**Calculated density of states near the Fermi level and substitution energy of point defects in crystals that contain phosphorus**

This table contains 11 point defects in crystals that contain phosphorus and their density of states near the Fermi level and substitution energy, each calculated with PBEsol in Quantum ESPRESSO.

| crystal | crystal structure | defect | DOS within 0.4 eV of the Fermi level (states/eV per atom) | substitution energy (eV) |
|---|---|---|---|---|
| MgRh6P4 | P-6m2 | O-doped, cell of 33 atoms | 0.40 | 3.14 |
| Cu3PTe4 | I-42m | Cd-doped, cell of 32 atoms | 0.31 | −0.25 |
| Cr2WP3 | P-6m2 | Pb-doped, cell of 24 atoms | 0.61 | 6.35 |
| CdGeP2 | R3m | In-doped, cell of 28 atoms | 0.24 | −0.59 |
| B2PN | P3m1 | Si-doped, cell of 48 atoms | 0.04 | 1.23 |
| Al2Ga2PN3 | P3m1 | Se-doped, cell of 32 atoms | 0.09 | 0.32 |
| NbAsP | C2/m | Cl-doped, cell of 36 atoms | 0.23 | 0.66 |
| Y2PN | R-3m | La-doped, cell of 28 atoms | 0.16 | 0.78 |
| Ca3As2P | P-62m | Li-doped, cell of 36 atoms | 0.19 | 1.80 |
| AlGa3PN3 | P3m1 | S-doped, cell of 32 atoms | 0.10 | 1.76 |
| Ga3SbAsP | P3m1 | Te-doped, cell of 24 atoms | 0.15 | 0.19 |

The density of states near the Fermi level ranges from 0.04 states/eV per atom for Si-doped B2PN to 0.61 states/eV per atom for Pb-doped Cr2WP3. The substitution energy varies without clear dependence on the density of states near the Fermi level in this table. The 4 crystals that contain nitrogen have a mean density of states near the Fermi level of 0.10 states/eV per atom, the others one of 0.30 states/eV per atom.